Calculations with PBEsol in VASP give the formation energy and Poisson's ratio for the 11 crystals of space group Pmm2 in the table below. Some of these crystals exist only on paper, and calculations like these do not show which of them can be made.

| crystal | formation energy (eV/atom) | Poisson's ratio |
|---|---|---|
| BaHf2SnO6 | -3.0633 | 0.2925 |
| Al4As3N | -0.5081 | 0.2746 |
| Al4BiSb3 | -0.0556 | 0.2731 |
| GaInBiAs | -0.0376 | 0.3138 |
| MnCoB4 | -0.3123 | 0.2582 |
| BaTi2SnO6 | -2.8008 | 0.2362 |
| Ga5InP6 | -0.3583 | 0.2512 |
| BaZr2SnO6 | -2.9597 | 0.2924 |
| YCuTeO | -1.4820 | 0.3282 |
| Hg4TeSe3 | -0.1793 | 0.3683 |
| VWN2 | -0.9144 | 0.2327 |

Of all the crystals in the table, Hg4TeSe3 has the highest Poisson's ratio, 0.3683, and VWN2 the lowest, 0.2327. The formation energy and the Poisson's ratio do not appear to be related in any clear way here. Consider the series BaTi2SnO6 0.2362, BaZr2SnO6 0.2924, BaHf2SnO6 0.2925. Here one element is replaced by the next one down its group, and each time the Poisson's ratio increases.